# Crystals that contain germanium: calculated magnetocrystalline anisotropy per volume, maximum atomic spin moment and mean nearest-neighbour distance

The following table gives calculated magnetocrystalline anisotropy per volume, maximum atomic spin moment and mean nearest-neighbour distance for 8 crystals that contain germanium. The calculations used PBEsol and were carried out in GPAW.

| crystal | magnetic anisotropy per volume, positive for an easy axis (MJ/m³) | max. spin moment of an atom (μB) | mean nearest-neighbour distance (Å) |
|---|---|---|---|
| Mn3Ge (Cu3Au type) | 0.000 | 1.64 | 2.55 |
| Fe3Ge (P6_3/mmc) | -0.167 | 2.08 | 2.49 |
| MnCo2Ge (Heusler) | 0.000 | 2.91 | 2.45 |
| Fe2CoGe (F-43m) | 0.000 | 2.62 | 2.45 |
| Mn2AlCo4Ge (P4/mmm) | 0.032 | 2.72 | 2.44 |
| CrNiGe (P6_3/mmc) | 0.146 | 1.63 | 2.41 |
| Fe6SiGeSn (P-6) | -0.483 | 2.29 | 2.39 |
| Fe6SiGe2 (P-62m) | -0.364 | 2.25 | 2.37 |

No clear trend links mean nearest-neighbour distance to magnetocrystalline anisotropy per volume in this set of crystals.